# Young's modulus, mean nearest-neighbour distance and elastic constant C12 of crystals that contain manganese

We begin with a table of 7 crystals that contain manganese and their Young's modulus, mean nearest-neighbour distance and elastic constant C12. The values come from calculations with MACE-MPA-0, carried out in MACE. The mean atomic mass follows from the formula alone, so it is not among the calculated results.

\begin{tabular}{lrrrr}
\hline
crystal & Young's modulus (GPa) & mean nearest-neighbour distance (Å) & C12 (GPa) & mean atomic mass (u) \\
\hline
MnCu2PbS4 (I-42m) & 25.3 & 2.3232 & 56 & 64.7 \\
MnFe7 (P-6m2) & 244.9 & 2.4112 & 188 & 55.7 \\
Mn2Hg2SeS3 (R3m) & 31.9 & 2.4829 & 37 & 85.8 \\
MnPd3 (Cu3Au type) & 148.9 & 2.7924 & 120 & 93.5 \\
MnCdTeSe (I-4m2) & 33.8 & 2.6726 & 23 & 93.5 \\
MnNi9PdPt (P4mm) & 235.8 & 2.5424 & 157 & 73.7 \\
Mn2Ni3Pt3 (P4mm) & 248.2 & 2.5928 & 164 & 108.9 \\
\hline
\end{tabular}

Of all the crystals listed, MnFe7 has the highest elastic constant C12, at 188 GPa. The lowest elastic constant C12 belongs to MnCdTeSe, at 23 GPa. There is a tendency in the table for the elastic constant C12 to be higher where the Young's modulus is higher. The tendency is not without exceptions. Compare MnCdTeSe with MnCu2PbS4: the Young's modulus of MnCdTeSe, 33.8 GPa, is higher than the 25.3 GPa of MnCu2PbS4, and yet the elastic constant C12 of MnCdTeSe, 23 GPa, is lower than that of MnCu2PbS4, 56 GPa.